# Computed values for crystals that contain titanium: Young's modulus, elastic constant C33 and effective hole mass

The table below lists the calculated Young's modulus, elastic constant C33 and effective hole mass of 6 crystals that contain titanium, obtained with GFN1-xTB in tblite.

| crystal | Young's modulus (GPa) | C33 (GPa) | hole mass (mₑ) |
|---|---|---|---|
| TiSi4C5 (P3m1) | 251.7 | 355.19 | 1.2 |
| TiSi3C4 (P-4m2) | 222.7 | 259.04 | 1.2 |
| TiSi3C4 (R3m) | 239.1 | 331.79 | 1.2 |
| TiGe3C4 (P3m1) | 200.9 | 275.58 | 0.9 |
| TiSi5N8 (R-3m) | 395.7 | 461.08 | 0.8 |
| TiSi4C5 (I-4m2) | 238.7 | 269.54 | 1.1 |

Looking down the table, the crystals with a higher Young's modulus mostly show a higher elastic constant C33 as well. Still, there are departures from the trend, such as TiSi3C4 (P-4m2) and TiGe3C4. Here TiSi3C4 (P-4m2) has the higher Young's modulus, at 222.7 GPa against 200.9 GPa, while its elastic constant C33 is lower, at 259.04 GPa against 275.58 GPa. Among these crystals, TiSi5N8 has the highest elastic constant C33 at 461.08 GPa, while TiSi3C4 (P-4m2) has the lowest at 259.04 GPa.